Change in volume per atom and distance to the site's neighbours of point defects in crystals that contain cadmium

We look at the change in volume per atom and distance to the site's neighbours of 12 point defects in crystals that contain cadmium. The numbers are calculated, not measured. The method is PBE, and the program is Quantum ESPRESSO.

\begin{tabular}{lrrrr}
\hline
crystal & crystal structure & defect & change in volume (\%) & mean distance to neighbours (Å) \\
\hline
HgCdSe2 & P-4m2 & Cu-doped, +0.5\% biaxial strain in the (001) plane, cell of 32 atoms & -2.08 & 2.45 \\
MgCd & P3m1 & 16.7\% Li & -1.46 & 3.11 \\
Zn3CdO4 & R3m & Li-doped, cell of 32 atoms & -1.08 & 2.02 \\
CdO & P4\_2/mnm & N-doped, cell of 32 atoms & -0.22 & 2.21 \\
ZnCdTe2 & P-4m2 & Hg-doped, cell of 32 atoms & 0.16 & 2.86 \\
MgZn3Cd2O6 & P3m1 & In-doped, cell of 36 atoms & 0.31 & 2.10 \\
Cd4Se3S & Pm-3m & 12.5\% In & 0.79 & 2.83 \\
CdHgTeSe & Pmm2 & 12.5\% Cl & 0.99 & 3.11 \\
MgCdC2O6 & R-3 & Ga-doped, cell of 40 atoms & 1.59 & 2.03 \\
MgCd3S4 & Amm2 & 16.7\% In & 2.28 & 2.60 \\
CdSnS3 & R-3 & Bi-doped, cell of 30 atoms & 2.67 & 2.78 \\
ZnCdO2 & R3m & 25\% P & 12.09 & 2.41 \\
\hline
\end{tabular}

The distance to the site's neighbours does not follow the change in volume per atom in any clear way. Neither rises nor falls with the other. The mean distance to the site's neighbours is 2.15 Å for the 5 crystals that contain oxygen. It is 2.82 Å for the others.